Calculated maximum gap near the Fermi level and maximum atomic spin moment of point defects in crystals that contain oxygen

I computed the maximum gap near the Fermi level and maximum atomic spin moment of 6 point defects in crystals that contain oxygen at the PBE+D3(BJ) level with GPAW, and the table below summarizes the values. I took the geometries from a prior relaxation with r2SCAN.

```
crystal,crystal structure,defect,max. gap near the Fermi level (eV),max. spin moment of an atom (μB)
SrCaO2,R-3m,"As-doped, cell of 28 atoms",1.8,0.27
AlGa3O6,R3,"Ga vacancy (site 3 of 3), cell of 39 atoms",3.2,0.35
InGaZnO4,Imma,"Zn-on-In antisite, cell of 28 atoms",1.5,0.11
PbO,–,"25% Al, sheet",2.1,0.15
BAsO4,I-4,"B-on-As antisite, cell of 30 atoms",3.8,0.28
MgCO3,R-3c,"Mg vacancy, cell of 39 atoms",5.1,0.10
```

I obtain the largest maximum gap near the Fermi level for the Mg vacancy in MgCO3, with 5.1 eV, and the smallest for the Zn-on-In antisite in InGaZnO4, with 1.5 eV. Within this set, the maximum atomic spin moment and the maximum gap near the Fermi level vary without any evident connection.